**Table of work function and density of states near the Fermi level for films with (11-20) faces that contain carbon**

This table contains 16 films with (11-20) faces that contain carbon with their work function and density of states near the Fermi level, calculated with PBE in CP2K. Structure relaxation was carried out with PBEsol prior to the calculations reported here.

```
crystal	crystal structure	film	work function (eV)	DOS within 0.2 eV of the Fermi level (states/eV per atom)
Si2GeC(11-20)	P3m1	5.2 Å	4.70	0.254
GeSn3C2(11-20)	P3m1	5.7 Å	4.29	0.329
TiWC2(11-20)	R-3m	6.1 Å	4.21	0.435
TaNbC2(11-20)	R-3m	4.7 Å	4.20	0.561
Nb2CS(11-20)	P6_3/mmc	8.2 Å	4.07	0.522
WMoC(11-20)	P3m1	4.6 Å	4.00	0.883
NbSiC2(11-20)	R3m	8.0 Å	3.96	0.279
TiTaCN(11-20)	R3m	4.6 Å	3.88	0.475
NbC(11-20)	P6_3/mmc	7.8 Å	3.80	0.412
TiNbCN(11-20)	R3m	4.6 Å	3.79	0.454
Ta2Nb3WC3(11-20)	–	9 Å, W at the surface	3.75	0.730
HfNbCN(11-20)	R3m	6.3 Å	3.63	0.422
ZrTaC2(11-20)	R-3m	8.0 Å	3.61	0.287
TiMoC(11-20)	P3m1	7.5 Å	3.44	0.755
ZrHfC2(11-20)	R-3m	9.8 Å	3.41	0.330
ZrHfCN(11-20)	P3m1	4.8 Å	3.38	0.581
```

The highest density of states near the Fermi level in the table is that of WMoC(11-20) (0.883 states/eV per atom), the lowest that of Si2GeC(11-20) (0.254 states/eV per atom). Work function and density of states near the Fermi level show no clear relation in this table. Work function is almost equal for WMoC(11-20) (4.00 eV) and NbSiC2(11-20) (3.96 eV), whereas density of states near the Fermi level is 0.883 states/eV per atom and 0.279 states/eV per atom respectively.